The table below lists mean nearest-neighbour distance, maximum zone-centre phonon frequency without LO shift and minimum optical phonon frequency for 12 crystals of space group I4/mmm that contain silicon, calculated with PET-OMAD-S in UPET.

```
crystal   mean nearest-neighbour distance (Å)  max. phonon at Γ, no LO shift (cm⁻¹)  min. optical phonon at Γ (cm⁻¹)
HfPd2Si2                                2.454                                 567.4                              100
ZrPt2Si2                                2.471                                 565.8                               68
ZrPd2Si2                                2.465                                 548.3                              106
ScCu2Si2                                2.420                                 518.8                              129
ScCo2Si2                                2.352                                 492.8                              197
SrCd2Si2                                2.699                                 421.9                               52
YCo2Si2                                 2.393                                 415.0                              175
CaRh2Si2                                2.520                                 412.4                              165
LaCo2Si2                                2.425                                 391.3                              146
SrAu2Si2                                2.640                                 386.6                               57
LaPd2Si2                                2.597                                 359.1                              113
Re2Si                                   2.554                                 350.0                              167
```

On the whole, the minimum optical phonon frequency falls as the mean nearest-neighbour distance rises: where the mean nearest-neighbour distance is larger, the minimum optical phonon frequency is mostly lower. For Re2Si and HfPd2Si2 the order is different: Re2Si has the larger mean nearest-neighbour distance (2.554 Å versus 2.454 Å), while its minimum optical phonon frequency (167 cm⁻¹) is higher than that of HfPd2Si2 (100 cm⁻¹). The mean nearest-neighbour distance is largest for SrCd2Si2, with 2.699 Å, and smallest for ScCo2Si2, with 2.352 Å. For ScCo2Si2 2.352 Å, YCo2Si2 2.393 Å, LaCo2Si2 2.425 Å, only one element changes, moving down a group, and the mean nearest-neighbour distance rises throughout.